Using SIESTA at the PBEsol level, we obtain the work function and density of states near the Fermi level of 16 films that contain aluminium, listed in the table. The crystal structures stem from an earlier relaxation with PBE.

| crystal | crystal structure | film | work function (eV) | DOS within 0.2 eV of the Fermi level (states/eV per atom) |
|---|---|---|---|---|
| AlRh(110) | CsCl type | 17.0 Å | 4.836 | 0.305 |
| Al2CuAg(11-20) | R3m | 7.2 Å | 4.083 | 0.334 |
| Al2Cu(10-10) | CdI2 type | 7.5 Å | 4.047 | 0.336 |
| ScAl2P3(11-20) | P-6m2 | 5.4 Å | 4.383 | 0.361 |
| Al2Cu3(001) | C2/m | 4.3 Å | 4.225 | 0.441 |
| AlIn6(100) | – | 12 Å, In at the surface | 3.757 | 0.493 |
| Al4Ni3(001) | C2/m | 4.6 Å | 4.210 | 0.584 |
| TiNbAl6(010) | C2/m | 9.6 Å | 4.131 | 0.609 |
| Y2AlSi2(100) | Immm | 10.2 Å | 3.310 | 0.628 |
| Ti4Al2CN(10-10) | P-3m1 | 13.1 Å | 3.244 | 0.651 |
| Zr2AlN(10-10) | P6_3/mmc | 11.3 Å | 3.288 | 0.663 |
| Ti2AlC(10-10) | P6_3/mmc | 8.0 Å | 3.411 | 0.691 |
| NbAlRu2(110) | P4/mmm | 6.6 Å | 4.531 | 0.789 |
| AlFeCo2(110) | P4/mmm | 6.1 Å | 4.658 | 0.796 |
| Ta2Al3Ni3(100) | – | 8 Å, Ni at the surface | 4.106 | 0.931 |
| AlFe(110) | CsCl type | 8.1 Å | 4.460 | 0.985 |

Comparing the work function with the density of states near the Fermi level, we see no consistent pattern. Among the crystals, AlRh(110) reaches the largest work function with 4.836 eV, while Ti4Al2CN(10-10) shows the smallest work function with 3.244 eV.